Crystals of 5 elements: shear modulus and mean nearest-neighbour distance

The table lists the shear modulus and mean nearest-neighbour distance of 6 crystals of 5 elements. All values were calculated with PBE in VASP 6.6.1.

| crystal | shear modulus (GPa) | mean nearest-neighbour distance (Å) |
|---|---|---|
| BaSrTiSnO6 (Pmm2) | 80.8 | 2.1315 |
| Al3InSb2AsP (Pmm2) | 31.4 | 2.5335 |
| CsRbNa4B2O6 (Pmm2) | 20.6 | 1.8995 |
| MgZn2CdTe3Se (Pm) | 17.3 | 2.6424 |
| Mg3Cd3Te2SeS3 (P31m) | 14.9 | 2.5588 |
| Na4MgTe2BrCl (I4mm) | 11.8 | 2.8128 |

The smallest mean nearest-neighbour distance belongs to CsRbNa4B2O6 (1.8995 Å). The largest belongs to Na4MgTe2BrCl (2.8128 Å). There is an inverse trend between the shear modulus and the mean nearest-neighbour distance. Crystals with a higher shear modulus mostly show a smaller mean nearest-neighbour distance. An exception is BaSrTiSnO6. Its shear modulus of 80.8 GPa is higher than the 20.6 GPa of CsRbNa4B2O6. Its mean nearest-neighbour distance of 2.1315 Å is larger than the 1.8995 Å of CsRbNa4B2O6.

Some of these crystals exist only on paper. Calculations of this kind do not show which of them can be made.